# Crystals with the half-Heusler structure: Young's modulus, mean nearest-neighbour distance and minimum direct gap

Using PBE in CP2K, we obtained the Young's modulus, mean nearest-neighbour distance and minimum direct gap of 11 crystals with the half-Heusler structure. The table shows them.

| crystal | Young's modulus (GPa) | mean nearest-neighbour distance (Å) | minimum direct gap (eV) |
|---|---|---|---|
| TiOsTe | 159 | 2.6806 | 0.3 |
| ZrNiGe | 200 | 2.5580 | 1.0 |
| TiRuTe | 137 | 2.6706 | 1.0 |
| TiNiSn | 165 | 2.5885 | 1.2 |
| HfNiSi | 224 | 2.5035 | 1.2 |
| HfNiGe | 210 | 2.5379 | 1.3 |
| TiNiSi | 234 | 2.4160 | 1.3 |
| TiNiGe | 207 | 2.4569 | 1.4 |
| TaFeSb | 223 | 2.5844 | 1.4 |
| TiCoSb | 185 | 2.5609 | 1.7 |
| TaRuSb | 185 | 2.6887 | 1.8 |

- TiNiSi has the highest Young's modulus, 234 GPa. TiRuTe has the lowest Young's modulus, 137 GPa.
- In most cases, a larger mean nearest-neighbour distance goes with a lower Young's modulus.
- An exception is TaFeSb. Its mean nearest-neighbour distance of 2.5844 Å is larger than the 2.5580 Å of ZrNiGe. Its Young's modulus of 223 GPa is higher than the 200 GPa of ZrNiGe.
- Along TiNiGe 207 GPa, ZrNiGe 200 GPa, HfNiGe 210 GPa, the Young's modulus changes direction. The series differs in one element, which moves down its group.
- On average, the Young's modulus is 207 GPa for the 6 crystals that contain nickel. For the rest, it is 178 GPa.
- With similar mean nearest-neighbour distances of 2.5885 Å and 2.5844 Å, TiNiSn and TaFeSb still differ in Young's modulus, at 165 GPa and 223 GPa.